Below are 11 crystals that contain potassium. Their band gap and volume per atom were calculated with PBEsol. The program was VASP.

| crystal | structure | band gap (eV) | volume per atom (Å³) |
|---|---|---|---|
| Cs2KScCl6 | Fm-3m | 4.08 | 31.649 |
| KLiTaNbO6 | C2 | 3.80 | 13.727 |
| CsK2GaCl6 | Fm-3m | 3.75 | 33.131 |
| KYHf2S6 | Amm2 | 0.62 | 24.051 |
| K5AuAs2 | P6_3/mmc | 0.38 | 33.633 |
| KIn3P2Te2 | P-4m2 | 0.20 | 32.994 |
| K3AuH4O4 | Imm2 | 0.19 | 12.951 |
| K6SeC | P-6m2 | 0.00 | 34.495 |
| K10BrN3 | P-6m2 | 0.00 | 35.740 |
| K3Mo2Br10O | I4/mmm | 0.00 | 30.246 |
| K2NaCoF6 | F-43m | 0.00 | 16.348 |

In this table the band gap and the volume per atom show no clear relation. The band gap of KLiTaNbO6 is 3.80 eV, close to the 3.75 eV of CsK2GaCl6. Yet the volume per atom of KLiTaNbO6 is 13.727 Å³, while that of CsK2GaCl6 is 33.131 Å³. PBEsol usually gives band gaps that are smaller than measured values.